Table of outward shift of the neighbours and density of states near the Fermi level for hafnium vacancies

The table below holds the outward shift of the neighbours and density of states near the Fermi level for 12 hafnium vacancies. All values are computed with r2SCAN in the unnamed code.

\begin{tabular}{lrrrr}
\hline
crystal & crystal structure & defect & mean outward shift of neighbours (Å) & DOS within 0.4 eV of the Fermi level (states/eV per atom) \\
\hline
Zr4Hf & P-6m2 & Hf vacancy, cell of 39 atoms & -0.04 & 0.98 \\
ZrHf3 & Pmm2 & Hf vacancy (site 3 of 3), cell of 31 atoms & -0.02 & 0.84 \\
Hf4CN2 & I-4m2 & Hf vacancy (5-fold site), cell of 34 atoms & 0.11 & 0.42 \\
HfSi & Pnma & Hf vacancy, cell of 31 atoms & -0.07 & 0.33 \\
HfPd3 & P6\_3/mmc & Hf vacancy (site 2 of 2), cell of 31 atoms & -0.01 & 0.30 \\
ZrHf4C5 & C2/m & Hf vacancy (site 2 of 2), cell of 29 atoms & 0.12 & 0.28 \\
Zr2Hf3N5 & R-3m & Hf vacancy (site 1 of 2), cell of 39 atoms & 0.12 & 0.27 \\
HfTa2NbC4 & C2/m & Hf vacancy, cell of 31 atoms & 0.04 & 0.25 \\
HfNbCN & R3m & Hf vacancy, cell of 27 atoms & 0.08 & 0.24 \\
ZrHf2TiC2N2 & P4/mmm & Hf vacancy, cell of 31 atoms & 0.06 & 0.24 \\
Hf6C5 & C2/m & Hf vacancy (site 1 of 2), cell of 32 atoms & 0.12 & 0.23 \\
Hf4BN3 & Pm-3m & Hf vacancy (next to 6 N), cell of 31 atoms & 0.13 & 0.20 \\
\hline
\end{tabular}

The density of states near the Fermi level is highest for the Hf vacancy in Zr4Hf, at 0.98 states/eV per atom, and lowest for the Hf vacancy in Hf4BN3, at 0.20 states/eV per atom. Most crystals with a larger outward shift of the neighbours come out with a lower density of states near the Fermi level. Against this tendency, the density of states near the Fermi level of the Hf vacancy in ZrHf4C5 (0.28 states/eV per atom) is higher than that of the Hf vacancy in ZrHf2TiC2N2 (0.24 states/eV per atom), although the Hf vacancy in ZrHf4C5 has a larger outward shift of the neighbours (0.12 Å against 0.06 Å). I see the same kind of exception for the Hf vacancy in Hf4CN2 and the Hf vacancy in HfTa2NbC4. With 0.11 Å, the Hf vacancy in Hf4CN2 has a larger outward shift of the neighbours than the Hf vacancy in HfTa2NbC4 with 0.04 Å, but its density of states near the Fermi level of 0.42 states/eV per atom is higher than the 0.25 states/eV per atom of the Hf vacancy in HfTa2NbC4. Of the crystals in the table, 5 contain zirconium. Their mean density of states near the Fermi level is 0.52 states/eV per atom, while the others average 0.28 states/eV per atom.